## A table of minimum direct gap, elastic constant C44 and Grüneisen parameter for crystals that contain scandium

Using VASP with PBEsol, the minimum direct gap, elastic constant C44 and Grüneisen parameter were calculated for 10 crystals that contain scandium, and the table below gives the values.

\begin{tabular}{lrrr}
\hline
crystal & minimum direct gap (eV) & C44 (GPa) & Grüneisen parameter at 300 K \\
\hline
ScAl3N4 (Pm-3m) & 1.9 & 243.6 & 2.004 \\
ScAlN2 (P4/mmm) & 0.6 & 201.3 & 2.534 \\
YScAlN3 (P3m1) & 1.4 & 124.9 & 1.927 \\
Sc2AlInN4 (R-3m) & 2.0 & 107.1 & 1.915 \\
YScN2 (P3m1) & 1.9 & 104.9 & 1.106 \\
Sc2GaInN4 (R-3m) & 2.2 & 82.4 & 2.064 \\
ScInO3 (P6\_3/mmc) & 2.3 & 63.7 & 1.115 \\
ScInN2 (R3m) & 1.3 & 35.1 & 0.708 \\
Sc2CdSe4 (I-4) & 2.3 & 11.5 & 0.417 \\
ScGaAsP (R3m) & 1.2 & 0.5 & 0.172 \\
\hline
\end{tabular}

Among these crystals, the largest Grüneisen parameter belongs to ScAlN2 (2.534) and the smallest Grüneisen parameter to ScGaAsP (0.172). A tendency can be seen for the Grüneisen parameter to be larger in crystals whose elastic constant C44 is higher. For YScAlN3 and Sc2GaInN4 the tendency does not hold. With 124.9 GPa, the elastic constant C44 of YScAlN3 is higher than the 82.4 GPa of Sc2GaInN4, yet its Grüneisen parameter, 1.927, is smaller than 2.064. The 7 crystals that contain nitrogen have a mean Grüneisen parameter of 1.751, the others one of 0.568.